For 11 crystals that contain indium, we calculated the transverse speed of sound and longitudinal speed of sound. The calculations used PBE+D3(BJ) and were carried out in CP2K.

\begin{tabular}{lrr}
\hline
crystal & transverse speed of sound (km/s) & longitudinal speed of sound (km/s) \\
\hline
InTlTe5 (I-4) & 1.52 & 2.53 \\
AlInBi2 (P3m1) & 1.63 & 3.07 \\
LiInTe2 (I-42d) & 1.60 & 3.08 \\
LiIn2CuTe4 (I-4) & 1.70 & 3.31 \\
AlGaIn2Sb4 (I-42m) & 2.07 & 3.71 \\
AlInSe3 (P6\_3/mmc) & 2.05 & 4.25 \\
AlInSbAs (P3m1) & 2.34 & 4.28 \\
In4SbP3 (I-42m) & 2.33 & 4.33 \\
In4AsP3 (P-43m) & 2.45 & 4.55 \\
InBAs2 (P-4m2) & 2.73 & 4.85 \\
Al2GaInO6 (R3) & 4.37 & 7.75 \\
\hline
\end{tabular}

As a rule, the transverse speed of sound is higher where the longitudinal speed of sound is higher. Compare LiInTe2 with AlInBi2. The longitudinal speed of sound is 3.08 km/s for LiInTe2 and 3.07 km/s for AlInBi2. The transverse speed of sound is 1.60 km/s for LiInTe2 and 1.63 km/s for AlInBi2. So LiInTe2 has the higher longitudinal speed of sound but the lower transverse speed of sound.